# Calculated substitution energy and gap between filled and empty levels of selenium-doped crystals

Calculations with PBEsol in CP2K 2026.2 provided the substitution energy and gap between filled and empty levels of 11 selenium-doped crystals, which are summarized in the table below.

| crystal | crystal structure | defect | substitution energy (eV) | gap between filled and empty levels (eV) |
|---|---|---|---|---|
| Cs2S3 | Cmc2_1 | Se-doped, cell of 30 atoms | 0.145 | 1.185 |
| CdHgS2 | P6_3mc | Se-doped, cell of 32 atoms | 0.193 | 0.039 |
| VAg3Te4 | P-43m | Se-doped, cell of 32 atoms | -0.422 | 0.408 |
| MgZn2Te3 | P3m1 | Se-doped, cell of 24 atoms | -0.319 | 1.075 |
| GaIn4SbP4 | R3m | Se-doped, cell of 30 atoms | 0.193 | 0.000 |
| SrBi2O6 | P-31m | Se-doped, cell of 27 atoms | 1.987 | 0.088 |
| ZrSn3S8 | R-3m | Se-doped, cell of 24 atoms | 0.135 | 0.447 |
| SiO2 | P1 | Se-doped, cell of 60 atoms | 4.393 | 4.275 |
| Ga5BAs6 | Pmm2 | Se-doped, cell of 24 atoms | 0.129 | 0.000 |
| Al7Sb3As2P2 | R3m | Se-doped, cell of 42 atoms | 0.156 | 0.000 |
| ZrHfSn2S8 | C2/m | Se-doped, cell of 24 atoms | 0.309 | 0.096 |

No clear connection between the gap between filled and empty levels and the substitution energy can be seen in these data. Each defect is taken as neutral, and its energy is computed for atoms exchanged with the pure elements.